## A table of volume per atom and density for crystals of space group P-3m1

We calculated the volume per atom and density of 8 crystals of space group P-3m1 with PBE, using VASP. The results are shown in the table below. The mean atomic mass in the table comes from the formula of each crystal, not from the calculations.

```
crystal	volume per atom (Å³)	density (g/cm³)	mean atomic mass (u)
Li3Si2	15.87	1.61	15.4
MgBeS3	18.23	2.36	25.9
RuSi6	19.40	3.30	38.5
Zn6O	14.18	6.83	58.3
InBiO2	18.35	8.05	88.9
Sc2Ta	21.83	6.87	90.3
Au3Br2	23.22	10.74	150.1
Ta2W	17.96	16.82	181.9
```

The density spans a range from 1.61 g/cm³ for Li3Si2 up to 16.82 g/cm³ for Ta2W. These are the lowest and highest values in the table. In this table, a higher density mostly comes with a higher mean atomic mass. We should read this as a tendency, since not every pair of crystals follows it. We can see an exception when we compare InBiO2 with Sc2Ta. InBiO2 has the higher density (8.05 g/cm³ against 6.87 g/cm³), and yet its mean atomic mass of 88.9 u is lower than the 90.3 u of Sc2Ta. Let us look at the reason Sc2Ta is less dense than InBiO2. Its atoms are heavier on average, which on its own would raise the density. However, they also take up more room (21.83 Å³ against 18.35 Å³ per atom), and because density is mean atomic mass over volume per atom, the larger volume outweighs the extra mass.